This table gives computed minimum direct gap and effective hole mass for 6 crystals that contain selenium. The calculations used r2SCAN+D3(BJ) as implemented in the unnamed plane-wave code. The geometries come from an earlier relaxation with r2SCAN.

| crystal | structure | minimum direct gap (eV) | hole mass (mₑ) |
|---|---|---|---|
| GaCuSiSe4 | I-4 | 1.881 | 0.46 |
| LaNbSe4 | I4_1/a | 1.067 | 0.95 |
| Zn2Cd3Se2S3 | R3m | 1.213 | 0.42 |
| Zn2BeSe2S | P3m1 | 2.534 | 0.36 |
| GaAuSiSe4 | I-4 | 1.580 | 1.32 |
| Zn5Te4Se | R3m | 1.178 | 0.25 |

Among these crystals, the minimum direct gap is largest for Zn2BeSe2S (2.534 eV). It is smallest for LaNbSe4 (1.067 eV). No systematic dependence of the effective hole mass on the minimum direct gap appears in these data. Some of these crystals exist only on paper. The calculations do not show which of them can be made.